## Calculated densities of crystals of space group Cm

For 11 crystals of space group Cm, the densities are given in the following table. The values were obtained from calculations with MACE-MPA-0 in MACE 0.3.16. Unlike the other values, the mean atomic mass is not a calculated result. It is taken from the formula. Calculations of this kind do not show whether all of these crystals can be made. Some of them exist only on paper.

| crystal | mean atomic mass (u) | density (g/cm³) |
|---|---|---|
| Y2ScAlN4 | 38.2 | 4.971 |
| Hg4Se3S | 133.9 | 7.396 |
| TaReWAsP2 | 114.6 | 12.739 |
| Ti8Si5Ge3 | 46.3 | 5.039 |
| Sc2AlBiO6 | 42.2 | 5.798 |
| Al2InP3 | 43.6 | 3.204 |
| SnPb2Te2Se | 144.5 | 7.295 |
| Si6GeC | 31.6 | 2.941 |
| Cu2AuSn3 | 113.4 | 8.980 |
| GeSnPb3 | 162.6 | 7.293 |
| CaZrO3 | 35.9 | 4.411 |

When the crystals are compared in pairs, the one with the higher mean atomic mass usually also has the higher density. Not all crystals follow the trend, as GeSnPb3 and TaReWAsP2 show. The mean atomic mass is higher for GeSnPb3 (162.6 u versus 114.6 u), but the density of GeSnPb3, 7.293 g/cm³, is lower than that of TaReWAsP2, 12.739 g/cm³. The lower density of GeSnPb3 may seem surprising, since its atoms are heavier than those of TaReWAsP2. The reason is that each atom occupies more space, 37.022 Å³ against 14.944 Å³. A second case of this kind is given by Al2InP3 and Y2ScAlN4. The mean atomic mass is 43.6 u for Al2InP3 and 38.2 u for Y2ScAlN4, so it is higher for Al2InP3. The density, however, is 3.204 g/cm³ for Al2InP3 and 4.971 g/cm³ for Y2ScAlN4, which means that it is lower for Al2InP3. In Al2InP3 the atoms are heavier than in Y2ScAlN4, yet the density is lower. This is because the volume per atom of Al2InP3, 22.603 Å³, is greater than that of Y2ScAlN4, 12.768 Å³. The highest density in the table is found for TaReWAsP2 (12.739 g/cm³), and the lowest density for Si6GeC (2.941 g/cm³).